### Films that contain strontium: calculated band gap and ionisation energy

Table 1 lists the band gap and ionisation energy of 11 films that contain strontium. I calculated all values with PBE in the unnamed plane-wave code.

```
crystal          crystal structure                    film  band gap (eV)  ionisation energy (eV)
SrMoO4(001)                 I4_1/a                   9.1 Å          3.669                     7.2
SrClF(100)                  P4/nmm                   8.3 Å          5.106                     6.6
SrF2(311)                 fluorite                   8.8 Å          5.059                     6.5
SrPbCl4(11-20)                   –  8 Å, Pb at the surface          3.489                     6.3
SrZrTiPbO6(100)                I-4                  11.4 Å          2.573                     5.9
SrMgO2(001)                   Pnma                   5.7 Å          2.880                     5.2
SrLiSbS3(001)               P2_1/c                  12.1 Å          1.840                     5.0
Sr2NiMoO6(100)                I4/m                  11.1 Å          0.191                     4.9
SrCeO3(11-20)                 P3m1                   9.6 Å          1.809                     4.2
Sr2HfRuO6(100)                I4/m                   5.7 Å          0.194                     4.0
BaSrO2(11-20)                    –  8 Å, Ba at the surface          1.718                     2.9
```

The calculated ionisation energy is lowest for BaSrO2(11-20), with 2.9 eV, and highest for SrMoO4(001), with 7.2 eV. I observe a general tendency for the ionisation energy to be higher in crystals whose band gap is larger, with some exceptions. The trend breaks down for BaSrO2(11-20) relative to Sr2NiMoO6(100). Its band gap is larger, at 1.718 eV against 0.191 eV, but its ionisation energy is lower, at 2.9 eV against 4.9 eV.